Calculated values of the band gap, density, formation energy and mean nearest-neighbour distance follow for 9 crystals of space group I4mm that contain bromine. The method is PBEsol, and the program is VASP 6.6.1.

```
crystal       band gap (eV)  density (g/cm³)  formation energy (eV/atom)  mean nearest-neighbour distance (Å)
Cs2AgBiI5Br           0.679            5.221                     −1.0749                                3.131
Cs2PbI5Br             0.000            5.173                     −1.0714                                3.160
Cs2AgBiIBr5           0.952            5.081                     −1.2198                                3.021
Cs2GeI5Br             0.000            4.921                     −1.0540                                2.969
Cs2SnI5Br             0.000            4.836                     −1.1722                                3.078
Cs2SnI4BrCl           0.230            4.620                     −1.2402                                2.999
Cs2InAgBrCl5          0.589            4.312                     −1.4121                                2.788
Sr4H4Br3Cl            3.553            4.267                     −1.5382                                2.694
K3NaBr2O              1.049            2.559                     −1.4890                                2.603
```

Of the crystals in the table, 6 contain iodine. Their mean band gap is 0.310 eV, against 1.730 eV for the remaining ones. The band gap tends to fall as the formation energy rises. An exception: Cs2AgBiI5Br, with a higher formation energy than Cs2SnI4BrCl (−1.0749 eV/atom against −1.2402 eV/atom), has a band gap of 0.679 eV, which is larger than the 0.230 eV of Cs2SnI4BrCl.